The maximum instantaneous d-shell moment and maximum lasting d-shell moment shown here for 11 crystals of space group P4/mmm were obtained by calculation, with PBEsol+DMFT as the method and w2dynamics as the program. The geometry of each crystal comes from an earlier relaxation with PBEsol. The calculations assume a paramagnet at 600 K.

```
crystal,max. instantaneous moment of a d shell (μB),max. lasting moment of a d shell (μB)
NiPd2Sn,1.0,0.189
Sc2InCo,1.5,0.448
Sc2AlCo,1.5,0.444
Sc2GaCo,1.5,0.452
CoPt,1.8,1.217
FeCu,2.5,2.080
FeCo2Ni,2.5,2.079
CrPt,2.6,1.541
MnFe3,2.6,1.794
Mn2Al3Co,2.7,2.206
FePt3,3.0,2.871
```

There is a tendency here: where the maximum lasting d-shell moment is larger, the maximum instantaneous d-shell moment is mostly larger as well. One exception is FeCu compared with CrPt. Although the maximum lasting d-shell moment of FeCu is larger, at 2.080 μB against 1.541 μB, its maximum instantaneous d-shell moment of 2.5 μB is smaller than the 2.6 μB of CrPt. Among the crystals, 3 contain scandium. Their mean maximum lasting d-shell moment is 0.448 μB, whereas that of the others is 1.747 μB.